### Volume per atom, band gap and formation energy of crystals that contain arsenic

This section reports calculated volume per atom, band gap and formation energy for 8 crystals that contain arsenic. All values come from TPSS calculations carried out in VASP 6.6.1.

```
crystal,structure,volume per atom (Å³),band gap (eV),formation energy (eV/atom)
AlGaIn4As3P3,Cm,25.69,0.35,-0.260
Li5HfAs2N,P4/mmm,15.06,0.00,-0.802
Y4AsPSe3,P-6m2,27.61,0.00,-1.504
Al2InSb2As,P3m1,29.42,0.00,-0.155
In4As3P,Pm,28.51,0.00,-0.197
AlTlAsP,P3m1,25.49,0.00,-0.103
Y4As2Se3,P-6m2,27.79,0.00,-1.522
Al3As2P,P3m1,22.36,1.46,-0.536
```

At -0.103 eV/atom, the formation energy of AlTlAsP exceeds that of every other entry, and at -1.522 eV/atom, the formation energy of Y4As2Se3 is below all the rest. In this table the formation energy and the volume per atom vary without any obvious connection to one another. Averaged over the 4 crystals that contain aluminium, the formation energy is -0.264 eV/atom. For the remaining crystals the average is -1.006 eV/atom.

It should be borne in mind that some of these crystals exist only on paper, as calculations such as these cannot establish whether each can be made.